# Crystals of space group P3m1, mean nearest-neighbour distance and net spin moment per atom

Table of mean nearest-neighbour distance and net spin moment per atom, calculated with PBE+D3(BJ) in VASP 6.6.1, covering 10 crystals of space group P3m1.

| crystal | mean nearest-neighbour distance (Å) | net moment per atom (μB) |
|---|---|---|
| NaIn2CuI8 | 3.0119 | 0.02 |
| VSn2Se3S3 | 2.5716 | 0.11 |
| Hf3V2Se8S2 | 2.5632 | 0.14 |
| TiVTe2S2 | 2.4907 | 0.07 |
| Re4TeSe3S4 | 2.4736 | 0.07 |
| ReMo3Se3S5 | 2.4409 | 0.04 |
| ReMoSe2S2 | 2.4382 | 0.05 |
| V2W2Se3S5 | 2.4165 | 0.14 |
| VRe3Se3S5 | 2.4080 | 0.01 |
| VReSeS3 | 2.3824 | 0.16 |

In this table the mean nearest-neighbour distance and the net spin moment per atom show no clear relation. Range of mean nearest-neighbour distance: from 2.3824 Å for VReSeS3 up to 3.0119 Å for NaIn2CuI8. Similar mean nearest-neighbour distance, different net spin moment per atom: ReMoSe2S2 has 2.4382 Å and 0.05 μB, V2W2Se3S5 has 2.4165 Å and 0.14 μB.